## Calculated mean nearest-neighbour distance and ionisation energy of single layers

This table reports calculated mean nearest-neighbour distance and ionisation energy for 12 single layers. The calculations were made with optB88-vdW in CP2K.

```
crystal     mean nearest-neighbour distance (Å)  ionisation energy (eV)
ZnCdCl4                                    2.53                    8.16
ZrO2                                       2.13                    8.10
HfS2                                       2.54                    6.74
ZrHf4TiS12                                 2.51                    6.69
Hf2TiS6                                    2.49                    6.56
PtSeS                                      2.47                    6.05
BN                                         1.45                    6.00
HfGeO3                                     2.04                    5.84
VReS4                                      2.36                    5.65
GaTe                                       2.59                    5.45
PdPtSe2S2                                  2.32                    5.39
Ge2SeS                                     2.50                    5.14
```

The ionisation energy does not follow the mean nearest-neighbour distance in any evident way here. HfS2 and Ge2SeS have nearly the same mean nearest-neighbour distance (2.54 Å and 2.50 Å), yet their ionisation energies differ clearly: 6.74 eV against 5.14 eV.